The 10 films that contain zinc in the table below are compared by their mean nearest-neighbour distance and surface energy. Every entry is a calculated value, obtained with SevenNet-0 as implemented in SevenNet.

| crystal | crystal structure | film | mean nearest-neighbour distance (Å) | surface energy (J/m²) |
|---|---|---|---|---|
| ZnSiN2(11-20) | R3m | 4.6 Å | 1.7555 | 1.14 |
| Mg3Zn2O5(100) | C2/m | 4.4 Å | 1.9015 | 2.22 |
| MgZnO2(010) | Cm | 6.5 Å | 1.9275 | 1.12 |
| MgZn3O4(010) | Amm2 | 4.0 Å | 1.9592 | 2.41 |
| MgZnF4(100) | P-42_1m | 7.1 Å | 1.9789 | 0.56 |
| Zn3Be3Se2S4(010) | Cm | 11.2 Å | 2.1646 | 0.38 |
| Zn3CdHgS5(11-20) | R3m | 5.9 Å | 2.3690 | 0.33 |
| Zn2GeSnAs4(100) | I-4 | 11.5 Å | 2.4923 | 0.53 |
| Ba3ZnP2S(110) | P4/mmm | 16.5 Å | 2.7732 | 0.27 |
| CaZn2Sb2(10-11) | P-3m1 | 13.8 Å | 2.7797 | 0.28 |

- Crystals with a higher surface energy tend, on the whole, to have a smaller mean nearest-neighbour distance.
- The tendency does not hold everywhere. For MgZn3O4(010), the surface energy is 2.41 J/m², above the 1.14 J/m² of ZnSiN2(11-20), but the mean nearest-neighbour distance of MgZn3O4(010), 1.9592 Å, is larger than that of ZnSiN2(11-20), 1.7555 Å.
- Of all the entries, MgZn3O4(010) shows the highest surface energy and Ba3ZnP2S(110) the lowest: 2.41 J/m² against 0.27 J/m².